## Crystals of space group Pm: calculated volume per atom and Debye temperature

Below we give the volume per atom and Debye temperature for 14 crystals of space group Pm, as calculated with PBEsol in the unnamed plane-wave code. We obtain the mean atomic mass from the chemical formula, not from the calculations.

```
crystal        volume per atom (Å³)  elastic Debye temperature (K)  mean atomic mass (u)
YAl2GaN4                     12.377                          543.9                  33.6
Si7Pb                        21.913                          395.8                  50.5
Ge2TeSe                      24.322                          255.0                  88.0
Al3Ga2InSb6                  29.805                          254.0                  88.8
Al4Ga2Sb3As2P                25.293                          319.4                  66.1
Si7Sn                        21.548                          482.4                  39.4
Zr2HfSi3N8                   13.063                          396.4                  39.8
Bi3Sb                        33.508                          141.0                 187.2
Al3InSb3As                   28.776                          267.5                  79.5
TaNbV2O10                    12.918                          441.9                  38.3
Si7Ge                        20.316                          562.0                  33.7
SiGe3Sn2N8                   13.215                          466.6                  42.5
LaLu2YO6                     13.602                          327.0                  67.4
Mg4ZnCdO6                    10.055                          639.8                  30.9
```

A higher Debye temperature mostly goes with a lower mean atomic mass in this set. Si7Sn and TaNbV2O10 illustrate a departure: the Debye temperature is 482.4 K for Si7Sn and 441.9 K for TaNbV2O10, but the mean atomic mass of Si7Sn (39.4 u) is higher than that of TaNbV2O10 (38.3 u). The highest Debye temperature belongs to Mg4ZnCdO6 (639.8 K) and the lowest Debye temperature to Bi3Sb (141.0 K).